### Poisson's ratio, mean nearest-neighbour distance and bulk modulus for a set of crystals of space group P-43m

This table collects Poisson's ratio, mean nearest-neighbour distance and bulk modulus for 11 crystals of space group P-43m, each calculated with r2SCAN in GPAW 26.7.0.

```
crystal   Poisson's ratio  mean nearest-neighbour distance (Å)  bulk modulus (GPa)
Li3SbS4              0.24                                 2.42                 9.7
ZnCd3Te4             0.33                                 2.72                42.6
Hg4TeSe3             0.37                                 2.71                46.9
AlGa3Sb4             0.24                                 2.66                54.9
ZnCd3Se4             0.35                                 2.54                55.0
GaIn3As4             0.28                                 2.55                61.4
Ga3InAs4             0.26                                 2.49                70.7
Zn4SeS3              0.30                                 2.35                76.5
Ge7C                 0.22                                 2.23                86.0
Si7Sn                0.22                                 2.40                86.3
Si3C5                0.15                                 1.74               251.2
```

The highest bulk modulus in the table belongs to Si3C5, at 251.2 GPa, and the lowest to Li3SbS4, at 9.7 GPa. On the whole, mean nearest-neighbour distance runs against bulk modulus: where the bulk modulus is higher, the mean nearest-neighbour distance tends to be smaller. The trend does not hold for AlGa3Sb4 and Li3SbS4. Although the bulk modulus of AlGa3Sb4 is higher (54.9 GPa versus 9.7 GPa), its mean nearest-neighbour distance is larger (2.66 Å versus 2.42 Å).